**Nitrogen interstitials: defect formation energy and maximum shift of a host atom**

8 nitrogen interstitials with their defect formation energy and maximum shift of a host atom, calculated with PET-MAD-S 1.6 in UPET.

| crystal | crystal structure | defect | defect formation energy (eV) | max. shift of a host atom (Å) |
|---|---|---|---|---|
| Ti3Ag | P6_3/mmc | N interstitial, cell of 25 atoms | −4.5 | 0.07 |
| AlCu | R-3m | N interstitial, cell of 33 atoms | 0.3 | 0.19 |
| AlNi | CsCl type | N interstitial, cell of 33 atoms | 1.5 | 0.42 |
| Cu | fcc | N interstitial, cell of 28 atoms | 2.0 | 0.11 |
| PtIrSiGe | Pmc2_1 | N interstitial, cell of 33 atoms | 2.3 | 0.45 |
| PtSb2 | Pa-3 | N interstitial, cell of 25 atoms | 3.5 | 0.65 |
| ZrNbN2 | P-6m2 | N interstitial, cell of 37 atoms | 3.9 | 0.65 |
| ZrN | I4/mmm | N interstitial, −0.75% biaxial strain in the (001) plane, cell of 33 atoms | 7.2 | 0.33 |

The N interstitial in ZrN tops the table in defect formation energy with 7.2 eV, and the N interstitial in Ti3Ag comes last with −4.5 eV. Mostly, a crystal with a larger maximum shift of a host atom also has a higher defect formation energy. An exception is the N interstitial in PtIrSiGe: its maximum shift of a host atom is larger than that of the N interstitial in ZrN (0.45 Å against 0.33 Å), yet its defect formation energy is lower (2.3 eV against 7.2 eV).

The defects are neutral, and their energies refer to atoms exchanged with the pure elements.